Computed effective electron mass, minimum direct gap, density and mean nearest-neighbour distance of crystals of space group R32

This table collects calculated values of effective electron mass, minimum direct gap, density and mean nearest-neighbour distance for 14 crystals of space group R32. The calculations used PBEsol as implemented in VASP 6.6.1.

| crystal | electron mass (mₑ) | minimum direct gap (eV) | density (g/cm³) | mean nearest-neighbour distance (Å) |
|---|---|---|---|---|
| SrAl2B2O7 | 0.5 | 4.697 | 2.7 | 1.551 |
| MgHfAl2O6 | 0.5 | 3.787 | 6.3 | 1.904 |
| SrAl2SnO6 | 0.3 | 0.730 | 5.7 | 1.962 |
| HfAl2PbO6 | 0.9 | 3.100 | 8.6 | 1.968 |
| LaAl2InO6 | 0.3 | 1.961 | 6.4 | 1.971 |
| YGa2InO6 | 0.3 | 1.971 | 6.7 | 2.001 |
| CaSc2ZrO6 | 0.7 | 3.132 | 4.3 | 2.029 |
| BaZrGa2O6 | 0.6 | 2.642 | 6.7 | 2.030 |
| Y2TiPbO6 | 2.4 | 1.651 | 6.0 | 2.033 |
| GaIn3O6 | 0.2 | 1.427 | 7.1 | 2.053 |
| LaIn2SbO6 | 0.6 | 1.377 | 7.1 | 2.169 |
| CsLiNb2O6 | 0.4 | 1.491 | 5.4 | 2.171 |
| Ce2CdHgO6 | 2.3 | 2.038 | 7.6 | 2.178 |
| YAlSe3 | 0.6 | 1.163 | 4.8 | 2.625 |

At 8.6 g/cm³, the density of HfAl2PbO6 is the highest in the table. At the other end stands SrAl2B2O7, with 2.7 g/cm³. Within this set, knowing the density of a crystal says little about its mean nearest-neighbour distance.